## Volume per atom and density for a set of crystals that contain yttrium

For 15 crystals that contain yttrium, the volume per atom and density were calculated with PET-OMat-S using UPET. The results are collected in the following table. Unlike the other columns, the mean atomic mass is not obtained from the calculations but from the composition.

<table>
<tr><th>crystal</th><th>structure</th><th>volume per atom (Å³)</th><th>density (g/cm³)</th><th>mean atomic mass (u)</th></tr>
<tr><td>KYHf2Se6</td><td>Amm2</td><td>29.015</td><td>5.487</td><td>95.88</td></tr>
<tr><td>Y4Bi2S3</td><td>P-6m2</td><td>28.674</td><td>5.596</td><td>96.64</td></tr>
<tr><td>Y4BiSbS3</td><td>P-6m2</td><td>28.252</td><td>5.111</td><td>86.95</td></tr>
<tr><td>Y2ZnHg</td><td>Heusler</td><td>24.542</td><td>7.507</td><td>110.95</td></tr>
<tr><td>Y2MgCdNi</td><td>Cmmm</td><td>23.438</td><td>5.289</td><td>74.64</td></tr>
<tr><td>Y2MnNiPb2</td><td>P-4m2</td><td>23.423</td><td>8.340</td><td>117.64</td></tr>
<tr><td>LiYSe2</td><td>R-3m</td><td>23.267</td><td>4.528</td><td>63.45</td></tr>
<tr><td>YMgInAu</td><td>F-43m</td><td>22.369</td><td>7.887</td><td>106.25</td></tr>
<tr><td>YFeSi</td><td>P4/nmm</td><td>17.683</td><td>5.410</td><td>57.61</td></tr>
<tr><td>Y9Sc2InN12</td><td>C2/m</td><td>14.051</td><td>5.776</td><td>48.87</td></tr>
<tr><td>YVO4</td><td>I4_1/amd</td><td>13.751</td><td>4.103</td><td>33.97</td></tr>
<tr><td>Y2GaInO6</td><td>P-6m2</td><td>13.649</td><td>5.576</td><td>45.83</td></tr>
<tr><td>Y2Hf2O7</td><td>Fd-3m</td><td>13.166</td><td>7.416</td><td>58.80</td></tr>
<tr><td>LaYSc2O6</td><td>I-42m</td><td>13.014</td><td>5.279</td><td>41.37</td></tr>
<tr><td>YNiC2</td><td>Amm2</td><td>12.186</td><td>5.846</td><td>42.91</td></tr>
</table>

In most cases, a crystal with a larger volume per atom also has a higher mean atomic mass. Comparing KYHf2Se6 with Y2MnNiPb2 gives a counterexample. The volume per atom is larger for KYHf2Se6 (29.015 Å³ against 23.423 Å³), while the mean atomic mass is lower (95.88 u against 117.64 u).